Calculated density of states near the Fermi level and Fermi velocity of crystals of four elements

Calculations with WC in SIESTA 5.4.2 were carried out for 7 crystals of four elements. The resulting density of states near the Fermi level and Fermi velocity are summarized in the table. Prior to these calculations, the structures were relaxed with r2SCAN.

```
crystal,structure,DOS within 0.2 eV of the Fermi level (states/eV per atom),mean Fermi velocity (×10⁵ m/s)
NbVSiN,R3m,0.945,2.982
TaVSiC,R3m,0.901,3.472
TiFeNiPt,P4mm,0.852,2.885
HfMoCN,R3m,0.390,5.212
LaLuBiP,R3m,0.220,5.562
LaLuBiAs,R3m,0.179,5.816
LaLuBiSb,R3m,0.166,6.155
```

An inverse relation between Fermi velocity and density of states near the Fermi level is seen: the crystals with a higher Fermi velocity mostly show a lower density of states near the Fermi level. Counter to the trend, NbVSiN shows a density of states near the Fermi level of 0.945 states/eV per atom, which is higher than the 0.852 states/eV per atom found for TiFeNiPt, even though NbVSiN has the higher Fermi velocity (2.982 ×10⁵ m/s against 2.885 ×10⁵ m/s). The Fermi velocity is highest for LaLuBiSb (6.155 ×10⁵ m/s) and lowest for TiFeNiPt (2.885 ×10⁵ m/s).